The values below were calculated, not measured. They cover electron affinity, band gap and ionisation energy for 15 films with (11-20) faces and were obtained with LDA in Quantum ESPRESSO. The structures used here came from an earlier relaxation with r2SCAN.

| crystal | crystal structure | film | electron affinity (eV) | band gap (eV) | ionisation energy (eV) |
|---|---|---|---|---|---|
| Ca2BrN(11-20) | R-3m | 5.5 Å | 2.735 | 0.484 | 3.218 |
| SiGe(11-20) | wurtzite | 11.9 Å, H-capped | 3.498 | 1.087 | 4.585 |
| GeSnTeSe(11-20) | R3m | 10.5 Å | 4.396 | 0.543 | 4.939 |
| AlInSbP(11-20) | R3m | 10.7 Å | 4.479 | 0.727 | 5.206 |
| ZnHgTeSe(11-20) | R3m | 8.6 Å | 4.686 | 0.849 | 5.535 |
| HgCdTe2(11-20) | P3m1 | 9.2 Å | 4.393 | 1.022 | 5.415 |
| CdHgS2(11-20) | R3m | 8.3 Å | 4.985 | 1.012 | 5.997 |
| Mg3Se2S(11-20) | P3m1 | 4.1 Å | 3.595 | 2.697 | 6.292 |
| Li2HCl(11-20) | R-3m | 8.3 Å | 2.082 | 3.305 | 5.387 |
| Cs2O(11-20) | R-3m | 4.1 Å | 1.529 | 0.852 | 2.381 |
| Zn2BeS3(11-20) | P3m1 | 7.3 Å | 3.576 | 2.836 | 6.411 |
| GaHgSbTe(11-20) | R3m | 4.4 Å | 4.157 | 1.119 | 5.276 |
| CaCuP(11-20) | P6_3/mmc | 8.0 Å | 3.201 | 0.689 | 3.890 |
| CsClO3(11-20) | R3m | 6.3 Å | 1.272 | 5.295 | 6.567 |
| MgScGaO4(11-20) | R3m | 6.6 Å | 2.996 | 3.197 | 6.194 |

The largest band gap was found for CsClO3(11-20), at 5.295 eV. The smallest band gap was that of Ca2BrN(11-20), at 0.484 eV. A tendency showed between band gap and ionisation energy: the two mostly rose together.

Against this tendency, SiGe(11-20) had a larger band gap than ZnHgTeSe(11-20) (1.087 eV and 0.849 eV) but a lower ionisation energy (4.585 eV and 5.535 eV). A similar band gap (0.849 eV for ZnHgTeSe(11-20), 0.852 eV for Cs2O(11-20)) did not mean a similar ionisation energy, which came out as 5.535 eV and 2.381 eV. Crystals that contain oxygen, 3 in all, averaged 3.115 eV in band gap, against 1.364 eV for the remaining ones.